For 9 crystals of space group I4/mmm, the table gives c-axis Drude plasma energy, mean nearest-neighbour distance and phonon-limited resistivity at 300 K. The values come from PBEsol calculations run in the unnamed plane-wave code.

| crystal | c-axis Drude plasma energy (eV) | mean nearest-neighbour distance (Å) | resistivity from phonons at 300 K (μΩ cm) |
|---|---|---|---|
| Zr2Ag | 4.542 | 2.9876 | 27 |
| VSi2 | 4.293 | 2.5422 | 11 |
| NbW2 | 6.732 | 2.7445 | 3 |
| V3Pd2 | 3.391 | 2.5479 | 22 |
| NbSi2 | 4.683 | 2.6692 | 12 |
| TaSi2 | 4.915 | 2.6659 | 10 |
| V2Al | 2.174 | 2.5474 | 28 |
| NbNi3 | 3.435 | 2.5397 | 11 |
| NbPd3 | 3.694 | 2.7421 | 13 |

Of all entries, V2Al has the highest phonon-limited resistivity at 300 K (28 μΩ cm) and NbW2 the lowest (3 μΩ cm). Crystals with a higher c-axis Drude plasma energy mostly have a lower phonon-limited resistivity at 300 K.

Zr2Ag and NbNi3 go against this: Zr2Ag has the higher c-axis Drude plasma energy of the two (4.542 eV against 3.435 eV), yet its phonon-limited resistivity at 300 K is higher, 27 μΩ cm against 11 μΩ cm. The phonon-limited resistivity at 300 K changes without a fixed direction along VSi2 11 μΩ cm, NbSi2 12 μΩ cm, TaSi2 10 μΩ cm, in which a single element moves down its group. Similar c-axis Drude plasma energies (3.391 eV for V3Pd2, 3.435 eV for NbNi3) do not bring similar phonon-limited resistivities at 300 K here: 22 μΩ cm against 11 μΩ cm.